This memo covers 13 point defects in crystals that contain cadmium. For each, change in volume per atom and distance to the site's neighbours were calculated with PBEsol, using the unnamed code.

| crystal | crystal structure | defect | change in volume (%) | mean distance to neighbours (Å) |
|---|---|---|---|---|
| Mg3Zn2CdO6 | P31m | Ga-doped, cell of 36 atoms | 0.5 | 1.8729 |
| MgZn5Cd2O8 | P3m1 | Fe-doped, cell of 48 atoms | -0.2 | 1.9131 |
| Cd2Ag3BiO6 | C2/m | S-doped, cell of 36 atoms | 2.1 | 2.4743 |
| MgCdSeS | P3m1 | Li-doped, cell of 36 atoms | -0.9 | 2.4790 |
| BeCdHgSe3 | P3m1 | Li-doped, cell of 24 atoms | 2.8 | 2.5731 |
| InCdAgSe3 | Cm | Au-doped, cell of 36 atoms | -0.9 | 2.5914 |
| Mg2Cd2Te3Se | C2 | Al-doped, cell of 32 atoms | 0.0 | 2.6508 |
| Zn3Cd2Te2S3 | R3m | Cl-doped, cell of 40 atoms | 0.0 | 2.6597 |
| Mn3Cd2Te5 | R3m | Sb-doped, cell of 30 atoms | -1.0 | 2.6794 |
| HgCdTe2 | Cm | Ag-doped, cell of 36 atoms | -1.1 | 2.7287 |
| Cd5SeS4 | R3m | Cl-doped, cell of 30 atoms | 2.1 | 2.7543 |
| ZnCdO2 | R-3m | 25% Cl | 25.3 | 2.7953 |
| CdCuAgSiTe4 | I-4 | 12.5% Pb | 2.5 | 3.0484 |

The distance to the site's neighbours ranges from 1.8729 Å for Ga-doped Mg3Zn2CdO6 to 3.0484 Å for CdCuAgSiTe4 with 12.5% Pb. No clear link between the change in volume per atom and the distance to the site's neighbours appears in these results.